# Computed density of states near the Fermi level, density and mean nearest-neighbour distance for crystals that contain carbon

The density of states near the Fermi level, density and mean nearest-neighbour distance given here for 11 crystals that contain carbon are results of PBE calculations run in CP2K.

| crystal | structure | DOS within 0.2 eV of the Fermi level (states/eV per atom) | density (g/cm³) | mean nearest-neighbour distance (Å) |
|---|---|---|---|---|
| Si3C2 | C2/m | 0.14 | 3.03 | 1.8948 |
| Si2GeC | Cm | 0.12 | 3.84 | 2.0388 |
| Si3Ge5C2 | Cm | 0.07 | 4.47 | 2.0919 |
| Zr2CN | R3m | 0.40 | 5.40 | 2.1717 |
| HfWC | P3m1 | 0.31 | 14.78 | 2.1814 |
| Ta4Ge2SnC3 | P3m1 | 0.50 | 9.78 | 2.1885 |
| Si3Ge2PbC2 | P3m1 | 0.21 | 5.75 | 2.1950 |
| NbVPC | P-6m2 | 0.40 | 6.25 | 2.2296 |
| Zr2HfCN2 | Immm | 0.26 | 8.98 | 2.2810 |
| Ti3InC | Pm-3m | 0.71 | 5.86 | 2.2997 |
| Hf5B4C | R-3m | 0.49 | 11.45 | 2.3779 |

The highest density in the table belongs to HfWC, at 14.78 g/cm³, and the lowest to Si3C2, at 3.03 g/cm³. The density and the mean nearest-neighbour distance tend to rise together across the table. An exception appears when HfWC is compared with Ti3InC. With a density of 14.78 g/cm³ against 5.86 g/cm³, HfWC has the higher density, while its mean nearest-neighbour distance (2.1814 Å) is smaller than that of Ti3InC (2.2997 Å). Crystals that contain hafnium, 3 in number, have a mean density of 11.74 g/cm³, while the rest average 5.55 g/cm³. A calculated result does not prove that a crystal can be made. Some of the crystals in this set exist only on paper.